For 6 crystals that contain hydrogen the calculated band gaps are given below. The calculations used PBE+D3 and were run in CP2K. The structures used here come from earlier relaxations with r2SCAN. The mean atomic mass is fixed by the formula and is not an output of the calculations.

```
crystal  structure  mean atomic mass (u)  band gap (eV)
SrHBr       P4/nmm                  56.2            4.1
LaHO2       P2_1/m                  43.0            4.1
Cd2HF3       Pn-3m                  47.1            2.8
Cd4H5F3      P-43m                  42.6            0.8
CdH2      fluorite                  38.1            0.0
Cd2H3F       Pn-3m                  41.1            0.0
```

Crystals with a higher mean atomic mass tend to have a larger band gap as well, though not in every case. Compare Cd2HF3 and LaHO2: mean atomic mass 47.1 u and 43.0 u, band gap 2.8 eV and 4.1 eV. Here the crystal with the higher mean atomic mass has the smaller band gap, against the trend. LaHO2 and Cd4H5F3 are almost equal in mean atomic mass, at 43.0 u and 42.6 u, but clearly apart in band gap, at 4.1 eV and 0.8 eV.